The following table gives the mean nearest-neighbour distance and density of 8 crystals of three elements, as calculated with TM in VASP. The mean atomic mass required no calculation of the crystal and was obtained from the formula alone.

```json
[
  {"crystal": "NiPd2Sn", "structure": "P4/mmm", "mean nearest-neighbour distance (Å)": 2.753, "mean atomic mass (u)": 97.6, "density (g/cm³)": 10.97},
  {"crystal": "WSiGe", "structure": "F222", "mean nearest-neighbour distance (Å)": 2.617, "mean atomic mass (u)": 94.9, "density (g/cm³)": 11.17},
  {"crystal": "Ta3WSi2", "structure": "Fmm2", "mean nearest-neighbour distance (Å)": 2.571, "mean atomic mass (u)": 130.5, "density (g/cm³)": 13.98},
  {"crystal": "Sn2Bi2O7", "structure": "Fd-3m", "mean nearest-neighbour distance (Å)": 2.142, "mean atomic mass (u)": 69.8, "density (g/cm³)": 8.41},
  {"crystal": "Sr2WO4", "structure": "I4/mmm", "mean nearest-neighbour distance (Å)": 2.139, "mean atomic mass (u)": 60.4, "density (g/cm³)": 7.05},
  {"crystal": "CaTiO3", "structure": "R-3", "mean nearest-neighbour distance (Å)": 1.980, "mean atomic mass (u)": 27.2, "density (g/cm³)": 3.69},
  {"crystal": "TiSnO4", "structure": "I4_1md", "mean nearest-neighbour distance (Å)": 1.980, "mean atomic mass (u)": 38.4, "density (g/cm³)": 5.58},
  {"crystal": "AlGa2N3", "structure": "Imm2", "mean nearest-neighbour distance (Å)": 1.907, "mean atomic mass (u)": 34.7, "density (g/cm³)": 5.20}
]
```

The mean atomic mass and the density tended to rise together: where the mean atomic mass was higher, the density was usually higher as well. This did not hold for NiPd2Sn and WSiGe. The mean atomic mass of NiPd2Sn, 97.6 u, exceeded that of WSiGe, 94.9 u, but the density of NiPd2Sn was lower, at 10.97 g/cm³ against 11.17 g/cm³. Density is the mean atomic mass divided by the volume per atom. For masses in u and volumes in Å³, a factor of 1.6605 converted the result to g/cm³. Of the crystals in the table, Ta3WSi2 had the highest density, at 13.98 g/cm³, and CaTiO3 the lowest, at 3.69 g/cm³. For the rest of the table the mean density was 10.33 g/cm³, whereas for the 4 crystals that contain oxygen it was 6.18 g/cm³.